Poisson's ratio, maximum zone-centre phonon frequency without LO shift and elastic constant C44 of crystals of space group F-43m that contain oxygen

This table holds calculated Poisson's ratio, maximum zone-centre phonon frequency without LO shift and elastic constant C44 for 6 crystals of space group F-43m that contain oxygen. The method was AM05, run in SIESTA.

\begin{tabular}{lrrr}
\hline
crystal & Poisson's ratio & max. phonon at Γ, no LO shift (cm⁻¹) & C44 (GPa) \\
\hline
SiCO4 & 0.3424 & 1288 & 85 \\
CsLiMoO4 & 0.3870 & 953 & 17 \\
CsLiWO4 & 0.3895 & 990 & 18 \\
TiSiO4 & 0.3961 & 1062 & 34 \\
CsLiCrO4 & 0.4011 & 950 & 15 \\
SnSiO4 & 0.4251 & 1055 & 26 \\
\hline
\end{tabular}

Of all the crystals here, SiCO4 has the highest maximum zone-centre phonon frequency without LO shift: 1288 cm⁻¹. At the other end sits CsLiCrO4, with 950 cm⁻¹. The order by elastic constant C44 and the order by maximum zone-centre phonon frequency without LO shift are identical here. The mean maximum zone-centre phonon frequency without LO shift is 1135 cm⁻¹ for the 3 crystals that contain silicon, and 964 cm⁻¹ for the rest.